Transverse speed of sound, Young's modulus, lattice thermal conductivity at 300 K and density of crystals that contain phosphorus

Listed are 13 crystals that contain phosphorus and their transverse speed of sound, Young's modulus, lattice thermal conductivity at 300 K and density. The calculations used PET-OMat-S+D3(BJ) and were carried out in UPET.

| crystal | transverse speed of sound (km/s) | Young's modulus (GPa) | lattice thermal conductivity at 300 K (W/(m K)) | density (g/cm³) |
|---|---|---|---|---|
| LiZnP (half-Heusler) | 4.1 | 147 | 12.46 | 3.82 |
| Al5InP6 (C222) | 3.9 | 112 | 25.47 | 2.87 |
| Ga2AsP (P-4m2) | 3.1 | 111 | 35.49 | 4.73 |
| Ga5InP6 (P3m1) | 3.2 | 109 | 40.49 | 4.26 |
| GaInP2 (P3m1) | 2.9 | 95 | 39.41 | 4.48 |
| Al2InSbP2 (Imm2) | 2.8 | 79 | 12.95 | 4.01 |
| GaInBP3 (P3m1) | 2.6 | 78 | 8.96 | 4.25 |
| InP (zinc blende) | 2.5 | 78 | 66.26 | 4.73 |
| In5AsP4 (Imm2) | 2.5 | 76 | 32.07 | 4.91 |
| Mg2PI (R-3m) | 2.8 | 74 | 2.58 | 3.78 |
| In4SbP3 (P-43m) | 2.3 | 69 | 15.45 | 5.03 |
| CsCdP (P4/nmm) | 1.8 | 40 | 2.13 | 5.28 |
| ZnAgPS4 (I-4) | 2.0 | 38 | 1.82 | 3.68 |

Where the transverse speed of sound is higher, the Young's modulus is mostly higher too. Mg2PI and InP go against this. Although Mg2PI has the higher transverse speed of sound of the two (2.8 km/s and 2.5 km/s), its Young's modulus of 74 GPa is lower than the 78 GPa of InP.